Young's modulus, transverse speed of sound and longitudinal speed of sound, calculated for crystals that contain selenium

Calculated with MACE-MPA-0 in MACE, the Young's modulus, transverse speed of sound and longitudinal speed of sound of 11 crystals that contain selenium are listed here.

\begin{tabular}{lrrr}
\hline
crystal & Young's modulus (GPa) & transverse speed of sound (km/s) & longitudinal speed of sound (km/s) \\
\hline
CdCoSe2 (Cm) & 26.34 & 1.31 & 2.9 \\
In2CuBiSe2 (I-4m2) & 39.58 & 1.54 & 3.2 \\
Al2GaInSe6 (Cm) & 32.49 & 1.71 & 2.9 \\
MgZnCd2Se2S2 (P3m1) & 45.74 & 1.99 & 4.1 \\
LaAuSe2 (Pnnm) & 35.88 & 1.37 & 2.9 \\
MgPbSeS (Pmm2) & 43.57 & 1.79 & 3.3 \\
MgZn3Te2Se2 (Pm) & 51.79 & 2.04 & 3.9 \\
Rb3KSeS4 (R3m) & 15.49 & 1.50 & 2.8 \\
Zn3HgSeS3 (P3m1) & 65.01 & 2.16 & 4.2 \\
Mg3Cd3SeS5 (P31m) & 39.62 & 2.02 & 4.4 \\
Mg4TeSe3 (R3m) & 44.78 & 2.24 & 4.5 \\
\hline
\end{tabular}

Transverse speed of sound ranges from 1.31 km/s for CdCoSe2 to 2.24 km/s for Mg4TeSe3. As a rule, though not in every case, the crystals with a higher longitudinal speed of sound also have a higher transverse speed of sound. CdCoSe2 and Rb3KSeS4 go against this tendency. The longitudinal speed of sound of CdCoSe2 is 2.9 km/s and that of Rb3KSeS4 is 2.8 km/s, but the transverse speed of sound of CdCoSe2, 1.31 km/s, is lower than that of Rb3KSeS4, 1.50 km/s. The 5 crystals that contain magnesium have a mean transverse speed of sound of 2.02 km/s, the others one of 1.60 km/s.